Here are 10 films with (111) faces that contain platinum with their work function, maximum atomic spin moment and mean nearest-neighbour distance. The values come from r2SCAN calculations run in the unnamed code.

| crystal | crystal structure | film | work function (eV) | max. spin moment of an atom (μB) | mean nearest-neighbour distance (Å) |
|---|---|---|---|---|---|
| GdPt3(111) | Cu3Au type | 9.4 Å | 4.2 | 7.04 | 2.8547 |
| LaGdPt6(111) | – | 9 Å, La at the surface | 3.2 | 6.99 | 2.8453 |
| GdZrPt6(111) | – | 9 Å, Zr at the surface | 5.1 | 6.99 | 2.7980 |
| GdScPt6(111) | – | 9 Å, Sc at the surface | 4.8 | 6.98 | 2.8130 |
| MnPt3(111) | Cu3Au type | 9.1 Å | 5.1 | 4.25 | 2.7276 |
| Fe2Co3Pt15(111) | – | 11 Å, Fe at the surface | 5.4 | 3.55 | 2.6858 |
| CoPt3(111) | Cu3Au type | 4.4 Å | 5.4 | 2.38 | 2.6411 |
| Ti2Co3Pt15(111) | – | 11 Å, Ti at the surface | 5.3 | 2.33 | 2.6840 |
| Zn2Co3Pt15(111) | – | 11 Å, Zn at the surface | 5.2 | 2.27 | 2.6890 |
| VPt3(111) | Cu3Au type | 11.3 Å | 5.1 | 1.86 | 2.6762 |

4 of the crystals contain gadolinium. Their work function averages 4.3 eV, while the others come to 5.2 eV. Crystals with a larger work function mostly have a smaller mean nearest-neighbour distance, though not in every case. This does not hold for Fe2Co3Pt15(111) and VPt3(111), though: the work function of Fe2Co3Pt15(111) is larger (5.4 eV compared with 5.1 eV), yet its mean nearest-neighbour distance is larger than that of VPt3(111) (2.6858 Å compared with 2.6762 Å).